## The Debye temperature, elastic constant C13, elastic constant C11 and mean nearest-neighbour distance of crystals that contain magnesium

For 7 crystals that contain magnesium, the table gives the Debye temperature, elastic constant C13, elastic constant C11 and mean nearest-neighbour distance. The values come from calculations with MACE-MPA-0, carried out in MACE.

| crystal | elastic Debye temperature (K) | C13 (GPa) | C11 (GPa) | mean nearest-neighbour distance (Å) |
|---|---|---|---|---|
| MgHgO2 (P3m1) | 227 | 60.45 | 109.45 | 2.078 |
| Mg2Fe3Co3C2 (P-4m2) | 540 | 102.44 | 295.84 | 2.055 |
| Mg4Si3SnN8 (P3m1) | 531 | 75.38 | 199.71 | 1.846 |
| LaMg2Ge2 (P-3m1) | 273 | 24.83 | 87.08 | 2.849 |
| CaMgPt3O8 (R3m) | 321 | 68.94 | 220.40 | 2.076 |
| MgFeCo2 (P4/mmm) | 466 | 102.78 | 200.68 | 2.500 |
| MgHg4S5 (I-4m2) | 178 | 43.58 | 76.73 | 2.562 |

On the whole, the crystals with the larger mean nearest-neighbour distance are those with the lower Debye temperature. The tendency does not hold for Mg2Fe3Co3C2 and Mg4Si3SnN8. Although the mean nearest-neighbour distance is larger for Mg2Fe3Co3C2, at 2.055 Å compared with 1.846 Å, its Debye temperature of 540 K is higher than the 531 K of Mg4Si3SnN8. Similar mean nearest-neighbour distances need not mean similar Debye temperatures. For MgHgO2 and Mg2Fe3Co3C2 the mean nearest-neighbour distance is 2.078 Å and 2.055 Å, while the Debye temperature is 227 K and 540 K. At 2.849 Å, the mean nearest-neighbour distance of LaMg2Ge2 is the largest in the table. At the other end stands Mg4Si3SnN8, with 1.846 Å.